Calculated distance to the site's neighbours and change in volume per atom of point defects in crystals that contain lanthanum

The 16 point defects in crystals that contain lanthanum in the table below were calculated with PET-OMat-S in UPET, and for each we give the distance to the site's neighbours and change in volume per atom.

| crystal | crystal structure | defect | mean distance to neighbours (Å) | change in volume (%) |
|---|---|---|---|---|
| Na2La2Si3O10 | I4/mmm | 5% F | 1.7988 | 0.0 |
| LaB2C2 | P4/mbm | 25% P | 1.8755 | 11.4 |
| KLaTi2O6 | P4/mmm | 8.33% N | 2.0039 | 1.0 |
| BaLaAlS4 | P2_1/m | Si-doped, cell of 28 atoms | 2.1343 | −0.4 |
| LaFe2BiO6 | R3 | Cd-doped, cell of 30 atoms | 2.2889 | 4.2 |
| LaAgO2 | R-3m | Ce-doped, cell of 28 atoms | 2.3107 | −1.3 |
| LaFeSi | P4/nmm | Mn-doped, cell of 24 atoms | 2.3398 | 0.5 |
| La3NbO7 | Pnma | Y-doped, cell of 44 atoms | 2.3455 | −0.8 |
| LaGa2PtIr | Cmme | Co-doped, cell of 30 atoms | 2.4133 | −1.2 |
| La2FeCoSi2 | P-4m2 | Ga-doped, cell of 24 atoms | 2.4392 | 1.3 |
| LaCeH4 | R-3m | 25% Sr | 2.5095 | 2.3 |
| LaCu5 | P6/mmm | 10% Au | 2.6610 | 3.4 |
| LaZn | CsCl type | Li-doped, cell of 32 atoms | 3.3365 | 0.5 |
| LaSbTe | P4/nmm | Pb-doped, cell of 24 atoms | 3.3373 | 0.6 |
| La4Se3O4 | Amm2 | P-doped, cell of 33 atoms | 3.3464 | −0.7 |
| LaPt5 | P6/mmm | 25% Ba | 3.4323 | 1.1 |

LaB2C2 with 25% P has the largest change in volume per atom in the table, at 11.4 %, and Ce-doped LaAgO2 has the smallest change in volume per atom, at −1.3 %. Knowing the distance to the site's neighbours of a crystal in this set says little about its change in volume per atom. Cd-doped LaFe2BiO6 and Ce-doped LaAgO2 have almost the same distance to the site's neighbours (2.2889 Å and 2.3107 Å) but a clearly different change in volume per atom: 4.2 % against −1.3 %.